# Crystals of space group P-6m2 that contain titanium: density and mean nearest-neighbour distance

This table brings together 11 crystals of space group P-6m2 that contain titanium and their density and mean nearest-neighbour distance. The numbers come from PET-MAD-S 1.6 calculations run in UPET. The mean atomic mass is fixed by the formula, so it is not a calculated result like the rest.

| crystal | mean atomic mass (u) | density (g/cm³) | mean nearest-neighbour distance (Å) |
|---|---|---|---|
| TiTa | 114.41 | 10.58 | 2.9014 |
| Ti2Pb2P3Cl3 | 70.94 | 5.61 | 2.6283 |
| ZrTi | 69.55 | 5.63 | 2.9677 |
| Ti6GaIn | 58.97 | 5.71 | 2.8681 |
| ZrTi5 | 55.09 | 4.95 | 2.8911 |
| Ti2P4Te | 49.60 | 3.37 | 2.4187 |
| HfTi7S8 | 48.13 | 5.25 | 2.4911 |
| TiNb3N4 | 47.83 | 7.47 | 2.2048 |
| Ti4AlInC2 | 44.66 | 5.14 | 2.3214 |
| Ti2P4Se | 42.66 | 3.11 | 2.3592 |
| Ti2P4S | 35.96 | 2.73 | 2.3359 |

Of all the crystals in the table, ZrTi has the largest mean nearest-neighbour distance at 2.9677 Å, while TiNb3N4 has the smallest mean nearest-neighbour distance at 2.2048 Å. On the whole, crystals with a higher mean atomic mass also have a larger mean nearest-neighbour distance, though not every pair follows this. Not all crystals follow this pattern. The mean atomic mass is higher for Ti2Pb2P3Cl3 (70.94 u) than for ZrTi5 (55.09 u), whereas the mean nearest-neighbour distance of Ti2Pb2P3Cl3 (2.6283 Å) is smaller than that of ZrTi5 (2.8911 Å). Ti2P4S 2.3359 Å, Ti2P4Se 2.3592 Å, Ti2P4Te 2.4187 Å: along this series, where one element moves down its group, the mean nearest-neighbour distance rises at every step.